### The volume per atom, density and formation energy of crystals that contain barium

The volume per atom, density and formation energy of 8 crystals that contain barium are shown below. They were computed with Quantum ESPRESSO at the PBE level.

| crystal | volume per atom (Å³) | density (g/cm³) | formation energy (eV/atom) |
|---|---|---|---|
| BaSrZrHfO6 (Pmmm) | 14.652 | 6.694 | -3.307 |
| Ba2HfTiO6 (P4/mmm) | 13.999 | 7.082 | -3.212 |
| Ba2ZrPbO6 (Fm-3m) | 15.672 | 7.089 | -2.487 |
| BaSrSO (R3m) | 24.669 | 4.594 | -2.276 |
| BaSn2PbO6 (P4/mmm) | 14.325 | 7.859 | -1.740 |
| BaSrTi2S6 (P-6m2) | 22.667 | 3.759 | -1.623 |
| BaHfSiCl (R3m) | 26.946 | 5.845 | -0.742 |
| Ba3SiS (Pm-3m) | 42.186 | 3.717 | -0.708 |

The table shows a tendency. The higher the formation energy, the larger the volume per atom, in most cases. Compare BaSn2PbO6 and Ba2ZrPbO6. The formation energy is -1.740 eV/atom for BaSn2PbO6 and -2.487 eV/atom for Ba2ZrPbO6. The volume per atom is 14.325 Å³ for BaSn2PbO6 and 15.672 Å³ for Ba2ZrPbO6. So BaSn2PbO6 has the higher formation energy but the smaller volume per atom. Ba3SiS has the highest formation energy in the table (-0.708 eV/atom). The lowest belongs to BaSrZrHfO6 (-3.307 eV/atom).